Crystals that contain hafnium and their minimum direct gaps

We calculated the minimum direct gaps of 14 crystals that contain hafnium with r2SCANh, using VASP, and the results are listed below. Structure relaxation was done beforehand, using r2SCAN. We list the mean atomic mass for reference. It is obtained from the formula alone. Some of these crystals exist only on paper, and calculations of this kind do not show whether they can be made.

| crystal | structure | minimum direct gap (eV) | mean atomic mass (u) |
|---|---|---|---|
| Ba2HfTiO6 | Fm-3m | 3.721 | 59.70 |
| HfTiPb2O6 | Fm-3m | 3.772 | 73.68 |
| ZrHfO4 | P2_1 | 5.188 | 55.62 |
| KLaHf2O6 | I-42m | 5.453 | 63.10 |
| HfTiSi2O8 | Pmmm | 2.858 | 34.21 |
| RbScHf2O6 | Amm2 | 5.143 | 58.34 |
| HfO2 | Pca2_1 | 6.014 | 70.16 |
| HfO2 | fluorite | 5.167 | 70.16 |
| Hf3TiO8 | P2/m | 3.632 | 59.28 |
| Hf2NiPtGe2 | P-4m2 | 1.163 | 126.00 |
| HfO2 | I4_1/amd | 6.160 | 70.16 |
| HfO2 | P2_1/c | 5.488 | 70.16 |
| ZrHfO4 | R-3m | 5.104 | 55.62 |
| Hf3GeO8 | Pmmm | 3.076 | 61.34 |

Knowing the mean atomic mass of one of these crystals tells you little about its minimum direct gap. Averaged over the 4 crystals that contain titanium, the minimum direct gap is 3.496 eV, compared with 4.796 eV for the rest. HfO2 (I4_1/amd) comes out on top in minimum direct gap, at 6.160 eV, while Hf2NiPtGe2 sits at the bottom with 1.163 eV.